Work function and density of states near the Fermi level in films with (001) faces

Below are work function and density of states near the Fermi level for 14 films with (001) faces. The values come from RPBE calculations run in GPAW. Structures come from an earlier relaxation with PBEsol.

| crystal | crystal structure | film | work function (eV) | DOS within 0.2 eV of the Fermi level (states/eV per atom) |
|---|---|---|---|---|
| Co3Ru2(001) | – | 9 Å, Ru at the surface | 4.91 | 1.39 |
| Co(001) | fcc | 3.5 Å | 3.19 | 1.22 |
| TiSi(001) | Pnma | 7.4 Å | 3.96 | 1.03 |
| CoB(001) | Pnma | 5.8 Å | 4.68 | 0.82 |
| Al2Fe5B3(001) | – | 7 Å, Al at the surface | 3.88 | 0.63 |
| TiSi2(001) | – | 11 Å, Ti at the surface | 3.59 | 0.58 |
| Ta3W2B5(001) | – | 8 Å, W at the surface | 4.03 | 0.53 |
| Ta3Mo2B5(001) | – | 8 Å, Mo at the surface | 3.93 | 0.53 |
| WMo2Si6(001) | Immm | 9.6 Å | 4.66 | 0.50 |
| HfN(001) | rock salt | 6.8 Å | 2.10 | 0.31 |
| Al2Cu(001) | Immm | 8.3 Å | 4.03 | 0.27 |
| Au(001) | fcc | 10.2 Å | 4.85 | 0.26 |
| BeAu(001) | P2_13 | 9.3 Å | 4.08 | 0.25 |
| TaB(001) | – | 8 Å, Ta at the surface | 3.49 | 0.24 |

The density of states near the Fermi level ranges from 0.24 states/eV per atom for TaB(001) to 1.39 states/eV per atom for Co3Ru2(001). Sorting by work function does not bring out any clear order in density of states near the Fermi level. With work function values of 3.96 eV and 4.03 eV, TiSi(001) and Al2Cu(001) are almost alike. In density of states near the Fermi level they are not: 1.03 states/eV per atom against 0.27 states/eV per atom.